## Calculated change in volume per atom, distance to the site's neighbours and gap between filled and empty levels of nitrogen-doped crystals that contain arsenic

Here we summarize r2SCAN calculations in VASP of the change in volume per atom, distance to the site's neighbours and gap between filled and empty levels for 7 nitrogen-doped crystals that contain arsenic.

\begin{tabular}{lrrrrr}
\hline
crystal & crystal structure & defect & change in volume (\%) & mean distance to neighbours (Å) & gap between filled and empty levels (eV) \\
\hline
GaIn4As5 & R3m & N-doped, cell of 30 atoms & -3.8 & 2.2374 & 0.000 \\
GaIn7As8 & Pmm2 & N-doped, cell of 32 atoms & -3.6 & 2.1857 & 0.000 \\
Ga3InAs2P2 & R3m & N-doped, cell of 32 atoms & -2.8 & 2.1576 & 0.000 \\
AlIn3As2P2 & Pmm2 & N-doped, cell of 32 atoms & -2.9 & 2.2303 & 0.605 \\
Al2Ga2As3P & P-4m2 & N-doped, cell of 32 atoms & -4.0 & 2.0156 & 0.835 \\
Cs2Al2As2O7 & Imm2 & N-doped, cell of 26 atoms & 1.4 & 1.8338 & 1.505 \\
Al3As2P & I-4m2 & N-doped, cell of 30 atoms & -4.3 & 2.0003 & 1.722 \\
\hline
\end{tabular}

For N-doped Al2Ga2As3P and N-doped Al3As2P, the distance to the site's neighbours hardly differs (2.0156 Å against 2.0003 Å), whereas the gap between filled and empty levels does (0.835 eV against 1.722 eV). Crystals with a larger distance to the site's neighbours mostly have a smaller gap between filled and empty levels, though the trend is not strict. Compare N-doped AlIn3As2P2 and N-doped Ga3InAs2P2. The distance to the site's neighbours is larger for N-doped AlIn3As2P2 (2.2303 Å against 2.1576 Å), but the gap between filled and empty levels of N-doped AlIn3As2P2 is larger (0.605 eV against 0.000 eV), contrary to the trend.